### Calculated band gaps for crystals of space group Pm

I ran G0W0@PBE calculations in VASP 6.6.1 on 9 crystals of space group Pm to get their band gaps. The table gives the results. Before these calculations I relaxed the structures with PBE. I did not calculate the mean atomic mass. It comes from the chemical formula alone.

```
crystal       mean atomic mass (u)  band gap (eV)
YGaH2O4                       28.1          4.959
GaAl3N4                       25.8          4.819
ScAl3N4                       22.7          4.725
Al3InN4                       31.5          3.209
Mg2ZnCdO4                     36.3          2.410
Al3InAs4                      61.9          1.775
MgZn2CdO4                     41.4          1.553
AlGa2InAs2P2                  61.6          1.280
Si5GeSn2                      56.3          0.761
```

I see the mean atomic mass and the band gap moving in opposite directions in most cases: a crystal with a higher mean atomic mass usually has a smaller band gap. YGaH2O4 does not fit this: its mean atomic mass is higher than that of ScAl3N4 (28.1 u against 22.7 u), yet its band gap is larger (4.959 eV against 4.725 eV). I see the same kind of exception for Al3InAs4 and Si5GeSn2. With 61.9 u, Al3InAs4 has a higher mean atomic mass than Si5GeSn2 with 56.3 u, but its band gap of 1.775 eV is larger than the 0.761 eV of Si5GeSn2. Some of these crystals exist only on paper, and calculations like these do not show which of them can be made.